Numerical experiment: maximum gap near the Fermi level and outward shift of the neighbours of point defects in crystals that contain aluminium

r2SCAN calculations in the unnamed plane-wave code supplied the maximum gap near the Fermi level and outward shift of the neighbours of the 10 point defects in crystals that contain aluminium in the following table.

| crystal | crystal structure | defect | max. gap near the Fermi level (eV) | mean outward shift of neighbours (Å) |
|---|---|---|---|---|
| AlGaO3 | R3c | Al-on-Ga antisite, cell of 40 atoms | 4.9 | −0.05 |
| TaNbAl2O8 | Cm | O vacancy (site 8 of 8), cell of 35 atoms | 3.0 | 0.03 |
| MgAl2O4 | spinel | Al vacancy, cell of 27 atoms | 4.7 | 0.20 |
| Al2SbAs | R3m | Al vacancy (next to 1 As and 3 Sb), cell of 27 atoms | 0.5 | −0.30 |
| AlIn2N3 | P3m1 | N vacancy (site 6 of 6), cell of 47 atoms | 0.7 | 0.06 |
| Ba2AlSbO6 | P4/mmm | O vacancy (next to 2 Sb), cell of 29 atoms | 0.5 | −0.07 |
| Al2GaInN4 | I-4 | In-on-Ga antisite, cell of 40 atoms | 2.5 | 0.16 |
| ScAl2InO6 | R3 | Al vacancy (site 2 of 2), cell of 39 atoms | 3.5 | 0.18 |
| Al4PN3 | P-43m | N-on-P antisite, cell of 64 atoms | 0.4 | −0.27 |
| Al2Ga3InN6 | Cm | Al-on-Ga antisite (site 1 of 3), cell of 36 atoms | 2.3 | −0.05 |

The largest outward shift of the neighbours belongs to the Al vacancy in MgAl2O4 (0.20 Å) and the smallest to the Al vacancy in Al2SbAs (−0.30 Å). The maximum gap near the Fermi level and the outward shift of the neighbours broadly go together: crystals whose maximum gap near the Fermi level is larger mostly have a larger outward shift of the neighbours. The tendency fails for the Al-on-Ga antisite in AlGaO3 relative to the In-on-Ga antisite in Al2GaInN4: the maximum gap near the Fermi level is larger for the Al-on-Ga antisite in AlGaO3 (4.9 eV, as against 2.5 eV), whereas the outward shift of the neighbours is smaller (−0.05 Å, as against 0.16 Å).